I ran PBEsol calculations in SIESTA for 12 crystals of space group P4/nmm, and the table gives the resulting formation energy and density of states near the Fermi level. The mean atomic mass follows from the formula alone and was not calculated.

<table>
<tr><th>crystal</th><th>mean atomic mass (u)</th><th>formation energy (eV/atom)</th><th>DOS within 0.2 eV of the Fermi level (states/eV per atom)</th></tr>
<tr><td>ZrCuGe2</td><td>75.01</td><td>−0.55</td><td>0.42</td></tr>
<tr><td>Zr2CN</td><td>52.12</td><td>−1.62</td><td>0.22</td></tr>
<tr><td>In2SbF</td><td>92.60</td><td>−0.82</td><td>0.40</td></tr>
<tr><td>ZrCuSiP</td><td>53.46</td><td>−0.81</td><td>0.15</td></tr>
<tr><td>NbWC</td><td>96.25</td><td>−0.42</td><td>0.49</td></tr>
<tr><td>In2PF</td><td>69.90</td><td>−0.81</td><td>0.21</td></tr>
<tr><td>NaAlSi</td><td>26.02</td><td>−0.11</td><td>0.14</td></tr>
<tr><td>In2BiF</td><td>114.40</td><td>−0.82</td><td>0.26</td></tr>
<tr><td>ZrTiSi</td><td>55.73</td><td>−0.85</td><td>0.85</td></tr>
<tr><td>MnAlGe</td><td>51.52</td><td>−0.22</td><td>0.56</td></tr>
<tr><td>In2AsF</td><td>80.89</td><td>−0.85</td><td>0.30</td></tr>
<tr><td>ZnInSb</td><td>100.65</td><td>0.08</td><td>0.35</td></tr>
</table>

I see no clear relation between the formation energy and the mean atomic mass in this table. The 4 crystals that contain zirconium have a mean formation energy of −0.96 eV/atom, against −0.50 eV/atom for the others.